The table lists the change in volume per atom and distance to the site's neighbours of 8 nitrogen-doped crystals. All values were calculated with PET-OMAD-S in UPET.

```
crystal  crystal structure                     defect  change in volume (%)  mean distance to neighbours (Å)
LuH2              fluorite  N-doped, cell of 24 atoms                 1.322                            2.122
SnGeSiC                R3m  N-doped, cell of 28 atoms                 0.191                            1.820
Mg2ZnO3             I4/mmm  N-doped, cell of 30 atoms                 0.159                            2.064
HfTa4C5               R-3m  N-doped, cell of 40 atoms                -0.210                            2.278
W2C                  P-31m  N-doped, cell of 27 atoms                -0.241                            2.105
AgO               P4_2/mmc  N-doped, cell of 32 atoms                -0.527                            2.066
Be2C          antifluorite  N-doped, cell of 24 atoms                -0.653                            1.902
InSb           zinc blende  N-doped, cell of 32 atoms                -4.932                            2.241
```

A clear link between distance to the site's neighbours and change in volume per atom is not seen here.